## Calculated elastic constant C12 and elastic constant C33 of crystals that contain nitrogen

We calculated the elastic constant C12 and elastic constant C33 of 13 crystals that contain nitrogen with PET-OMAD-S, using UPET 0.3.1. The results are collected in the table. Unlike the other columns, the mean atomic mass is taken from the formula, not from the calculations.

| crystal | C12 (GPa) | mean atomic mass (u) | C33 (GPa) |
|---|---|---|---|
| Zn2PbN2 (P-3m1) | 80.1 | 73.19 | 157 |
| GaInAsN (P3m1) | 63.6 | 68.37 | 182 |
| ScAl2InN4 (I-4) | 142.5 | 33.72 | 204 |
| YScN2 (P3m1) | 145.9 | 40.47 | 208 |
| CdCN2 (R-3m) | 58.3 | 38.11 | 247 |
| ZnSiN2 (P-6m2) | 206.1 | 30.37 | 324 |
| Y3Sc2GaN6 (P3m1) | 126.1 | 42.53 | 355 |
| YSc2Ga2N5 (R3m) | 135.2 | 38.83 | 377 |
| Zr2Hf2Ti3N7 (R3m) | 132.9 | 55.79 | 385 |
| Hf2VN3 (P-3m1) | 162.4 | 74.99 | 391 |
| ZnSiN2 (R-3m) | 144.8 | 30.37 | 524 |
| Nb2V2CN3 (P4mm) | 236.2 | 42.72 | 533 |
| TaMoN2 (P4/mmm) | 361.9 | 76.23 | 640 |

As a rule, the elastic constant C33 is higher where the elastic constant C12 is higher, though the rule is not strict. Compare YScN2 with Zr2Hf2Ti3N7. The elastic constant C12 of YScN2 is higher (145.9 GPa against 132.9 GPa), while its elastic constant C33 is lower (208 GPa against 385 GPa), contrary to the tendency. Another such case is ScAl2InN4 compared with Y3Sc2GaN6. The elastic constant C12 of ScAl2InN4, 142.5 GPa, is higher than the 126.1 GPa found for Y3Sc2GaN6, yet the elastic constant C33 of ScAl2InN4 (204 GPa) is lower than that of Y3Sc2GaN6 (355 GPa). No crystal in the table exceeds the elastic constant C12 of TaMoN2, which is 361.9 GPa, and none falls below that of CdCN2, which is 58.3 GPa.